This entry records calculated defect formation energy, outward shift of the neighbours and maximum shift of a host atom for 11 point defects in crystals that contain selenium. All values were obtained with MACE-MPA-0 as implemented in MACE 0.3.16.

```
crystal        crystal structure                                                    defect  defect formation energy (eV)  mean outward shift of neighbours (Å)  max. shift of a host atom (Å)
La2SeO2                    P-3m1                               O vacancy, cell of 29 atoms                           6.3                                  0.16                          0.173
ZnCd5Se2S4                    Cm                Cd vacancy (site 4 of 5), cell of 23 atoms                           2.8                                 −0.18                          0.228
Cd5TeSe4                     R3m                Se vacancy (site 1 of 4), cell of 29 atoms                           2.7                                 −0.30                          0.796
GeSe2                      I-42d                              Ge vacancy, cell of 23 atoms                           2.2                                 −0.64                          0.906
Zn3Be2Te3Se2                 R3m      Be vacancy (next to 1 Se and 3 Te), cell of 29 atoms                           2.0                                  0.06                          0.070
ScGa2InSe6                 P-3m1      Se vacancy (next to 1 Ga and 3 In), cell of 39 atoms                           0.8                                 −0.37                          1.533
Sn3Se2S                    P-3m1               Sn vacancy (next to 6 Se), cell of 23 atoms                           0.7                                  0.08                          0.086
ScBi2SbTe4Se2                  –  Sb-on-Bi antisite (6-fold site), sheet, cell of 20 atoms                           0.4                                 −0.07                          0.126
Zn2InCuSe4                 I-42m                              Cu vacancy, cell of 31 atoms                           0.3                                 −0.08                          0.101
Hg6Te3Se2S                  P3m1          S-on-Se antisite (site 2 of 2), cell of 36 atoms                           0.2                                 −0.09                          0.092
Sc2ZrAs2Se2                 Pmmm         Se-on-As antisite (4-fold site), cell of 28 atoms                          −1.4                                  0.05                          0.071
```

The Se vacancy in ScGa2InSe6 shows the largest maximum shift of a host atom, 1.533 Å, whereas the Be vacancy in Zn3Be2Te3Se2 shows the smallest, 0.070 Å. A larger maximum shift of a host atom generally goes together with a smaller outward shift of the neighbours in this table. The tendency does not hold for the O vacancy in La2SeO2 and the S-on-Se antisite in Hg6Te3Se2S. Although the maximum shift of a host atom of the O vacancy in La2SeO2 is larger (0.173 Å, compared with 0.092 Å), its outward shift of the neighbours of 0.16 Å is larger than the −0.09 Å of the S-on-Se antisite in Hg6Te3Se2S.